### Status of the maximum atomic spin moment and maximum gap near the Fermi level calculations for point defects in crystals that contain oxygen

In this round I calculated maximum atomic spin moment and maximum gap near the Fermi level for 11 point defects in crystals that contain oxygen using Quantum ESPRESSO with WC, and I list the values here. The starting point was a set of structures relaxed earlier with r2SCAN.

| crystal | crystal structure | defect | max. spin moment of an atom (μB) | max. gap near the Fermi level (eV) |
|---|---|---|---|---|
| BaSrTi2O6 | P4mm | 4.17% N | 0.42 | 1.3 |
| AlAgSiO4 | I-4 | Ga-doped, cell of 35 atoms | 0.10 | 2.1 |
| BSbO4 | I4_1/amd | 25% Mo | 0.53 | 1.5 |
| Li3TaO4 | I-43m | Zn-doped, cell of 32 atoms | 0.17 | 3.2 |
| Li2O | antifluorite | P-doped, cell of 48 atoms | 0.30 | 3.0 |
| WPbO4 | P2_13 | Bi-doped, cell of 24 atoms | 0.24 | 1.8 |
| ZnSnO3 | R32 | Sn vacancy, cell of 39 atoms | 0.35 | 1.2 |
| Zn2SiO4 | I-42d | In-doped, cell of 28 atoms | 0.12 | 2.1 |
| CaCO3 | R-3c | Ca vacancy, cell of 39 atoms | 0.09 | 5.0 |
| KAlSiO4 | P6_3 | Sb-doped, cell of 42 atoms | 0.16 | 2.3 |
| SrTiO3 | cubic perovskite | Ir-doped, cell of 40 atoms | 0.42 | 1.0 |

I find the largest maximum atomic spin moment for BSbO4 with 25% Mo, at 0.53 μB, and the smallest maximum atomic spin moment for the Ca vacancy in CaCO3, at 0.09 μB. On the whole, a smaller maximum gap near the Fermi level is mostly found in the crystals whose maximum atomic spin moment is larger. The trend does not hold for Zn-doped Li3TaO4 and Ga-doped AlAgSiO4. Although the maximum atomic spin moment of Zn-doped Li3TaO4 is larger (0.17 μB compared with 0.10 μB), its maximum gap near the Fermi level of 3.2 eV is larger than the 2.1 eV of Ga-doped AlAgSiO4. The mean maximum atomic spin moment differs between the two groups, at 0.13 μB for the 3 crystals that contain silicon and 0.32 μB for all others.